Crystals of three elements: calculated net spin moments per atom

Using FLEUR with LDA (VWN), net spin moments per atom were calculated for 13 crystals of three elements. The table gives the results. The crystal structures were relaxed beforehand with PBEsol. No calculation lies behind the mean atomic mass. It is fixed by the composition in the formula.

| crystal | structure | net moment per atom (μB) | mean atomic mass (u) |
|---|---|---|---|
| Eu2TeSe | P4/mmm | 3.480 | 127.6 |
| CoNiPt2 | Cm | 0.774 | 126.9 |
| EuCd2Ag3 | Cmmm | 1.179 | 116.7 |
| Mn2Pd5Pt | P4/mmm | 1.044 | 104.6 |
| CoNiPt | Imm2 | 0.920 | 104.2 |
| Co3PtRh | R3m | 1.120 | 95.0 |
| MnCr2Sb3 | P-3m1 | 1.288 | 87.4 |
| FeNiPd2 | P4/mmm | 1.120 | 81.8 |
| Ta2CrC3 | P-3m1 | 0.244 | 75.0 |
| LaPrCl6 | P-6 | 0.250 | 61.6 |
| MnAg2N2 | P-3m1 | 0.460 | 59.7 |
| FeCoB | Fmmm | 0.847 | 41.9 |
| ZnNi3O4 | Pm-3m | 0.000 | 38.2 |

At 3.480 μB, the net spin moment per atom of Eu2TeSe is the largest in the set, while ZnNi3O4 sits at the bottom with 0.000 μB. In general, mean atomic mass and net spin moment per atom go up together here, with a few departures.

Compare CoNiPt2 with MnCr2Sb3. The mean atomic mass of CoNiPt2 is 126.9 u, that of MnCr2Sb3 87.4 u, and yet the net spin moment per atom of CoNiPt2 (0.774 μB) is smaller than that of MnCr2Sb3 (1.288 μB). Ta2CrC3 is a further exception: its mean atomic mass of 75.0 u is higher than the 41.9 u of FeCoB, yet its net spin moment per atom, 0.244 μB, is smaller than that of FeCoB (0.847 μB). Similar mean atomic mass, different net spin moment per atom: Eu2TeSe has 127.6 u and 3.480 μB, CoNiPt2 has 126.9 u and 0.774 μB.